# Lattice parameter a, Poisson's ratio, Young's modulus and transverse speed of sound of crystals of space group P-43m that contain arsenic

The table we put together listed the lattice parameter a, Poisson's ratio, Young's modulus and transverse speed of sound of 9 crystals of space group P-43m that contain arsenic, all calculated with GFN1-xTB in tblite.

```
crystal   a (Å)  Poisson's ratio  Young's modulus (GPa)  transverse speed of sound (km/s)
B4AsN3    3.956             0.19                 517.05                              7.11
B4As3N    4.483             0.18                 351.45                              5.35
B4AsP3    4.611             0.17                 311.74                              6.10
B4As3P    4.679             0.17                 305.08                              5.18
In4AsN3   5.377             0.40                  43.90                              1.60
Ga3BAs4   5.518             0.30                  83.15                              2.50
Al4AsP3   5.555             0.28                  91.61                              3.66
Al4As3P   5.565             0.31                  79.48                              2.95
GaAl3As4  5.623             0.31                  73.98                              2.59
```

For Young's modulus, the range ran from 43.90 GPa for In4AsN3 up to 517.05 GPa for B4AsN3. As a tendency rather than a strict rule, the crystals with the higher transverse speeds of sound also had the higher Young's moduli. Take B4AsP3 and B4As3N. B4AsP3 had a higher transverse speed of sound (6.10 km/s vs. 5.35 km/s) but a lower Young's modulus (311.74 GPa vs. 351.45 GPa), which went against the trend. Among the 5 crystals that contain boron, the average Young's modulus was 313.69 GPa, against 72.24 GPa among all the others.